**Volume per atom and formation energy for a set of crystals that contain lead**

For 18 crystals that contain lead, the volume per atom and formation energy below were calculated with TM in VASP 6.6.1.

| crystal | structure | volume per atom (Å³) | formation energy (eV/atom) |
|---|---|---|---|
| CaPbO3 | R-3 | 14.62 | -1.893 |
| RePbF6 | R-3m | 13.66 | -2.205 |
| MgHgPb2As4 | I-4 | 29.24 | 0.071 |
| Hg3PbTe4 | Pm-3m | 28.90 | -0.085 |
| SiSnPb2Sb4 | I-4 | 27.00 | 0.116 |
| ZnPb3Te4 | P-43m | 41.48 | -0.075 |
| HgPbSe2 | P-4m2 | 33.87 | -0.159 |
| PbO2 | Pa-3 | 13.12 | -0.954 |
| Pb2Bi2O7 | Fd-3m | 14.86 | -1.156 |
| Ge3PbTe4 | Pm-3m | 27.96 | -0.077 |
| SiSnPb2O8 | Immm | 12.09 | -1.521 |
| VPb2O4 | I4/mmm | 13.57 | -1.736 |
| Cd3PbTe4 | Pm-3m | 28.74 | -0.276 |
| Cu2PbO2 | I4_1/amd | 14.62 | -0.609 |
| La4SnPb3O4 | I4mm | 23.51 | -2.227 |
| Sn3PbTe4 | Pm-3m | 31.71 | -0.321 |
| La4Sn3PbO4 | I4mm | 23.07 | -2.279 |
| Pb4TeSe3 | Cmmm | 30.09 | -0.506 |

Of these, SiSnPb2Sb4 has the highest formation energy (0.116 eV/atom) and La4Sn3PbO4 the lowest formation energy (-2.279 eV/atom). As a tendency, the volume per atom is larger where the formation energy is higher. An exception: SiSnPb2Sb4 has a higher formation energy than Sn3PbTe4 (0.116 eV/atom against -0.321 eV/atom), and still its volume per atom of 27.00 Å³ is smaller than that of Sn3PbTe4, 31.71 Å³. Likewise, PbO2 has a higher formation energy than La4SnPb3O4, -0.954 eV/atom compared with -2.227 eV/atom, and still its volume per atom is smaller, 13.12 Å³ compared with 23.51 Å³. Averaged over the 8 crystals that contain oxygen, the formation energy is -1.547 eV/atom, against -0.352 eV/atom for the others.